Defect formation energy and maximum shift of a host atom of point defects in crystals that contain aluminium

This table gives defect formation energy and maximum shift of a host atom for 11 point defects in crystals that contain aluminium. Calculations done in SevenNet at the SevenNet-l3i5 level.

| crystal | crystal structure | defect | defect formation energy (eV) | max. shift of a host atom (Å) |
|---|---|---|---|---|
| Al4As3P | Pmm2 | Al vacancy (next to 4 As), −2.4% biaxial strain in the (001) plane, cell of 31 atoms | 2.188 | 0.280 |
| CaAl2 | cubic Laves | Ca-on-Al antisite, cell of 24 atoms | 2.193 | 0.112 |
| Sc2AlInN4 | Cm | Sc-on-Al antisite, cell of 32 atoms | -1.868 | 0.118 |
| AlGa4InN6 | P3m1 | Ga vacancy (site 1 of 4), cell of 35 atoms | 6.929 | 0.280 |
| AlGa2P3 | P3m1 | F interstitial, cell of 25 atoms | -2.272 | 0.213 |
| Al5Co4Ni | P4/m | Co vacancy, cell of 29 atoms | 0.903 | 0.074 |
| Al4InSb5 | R3m | Al vacancy (site 4 of 4), cell of 29 atoms | 1.419 | 1.683 |
| AlMo3 | Pm-3n | Al vacancy, cell of 31 atoms | 2.369 | 0.063 |
| AlW2N | P6_3/mmc | W vacancy, cell of 31 atoms | -0.591 | 0.202 |
| AlBAs2 | I2_12_12_1 | B-on-As antisite (site 1 of 3), cell of 32 atoms | 1.311 | 0.365 |
| Al2CoRu | Heusler | Ru vacancy, cell of 31 atoms | 1.278 | 0.029 |

The Ga vacancy in AlGa4InN6 has the highest defect formation energy in the table, 6.929 eV. The F interstitial in AlGa2P3 has the lowest, -2.272 eV. No clear link between defect formation energy and maximum shift of a host atom in this table.

All defects here are neutral. Energies refer to exchange of atoms with the pure elements.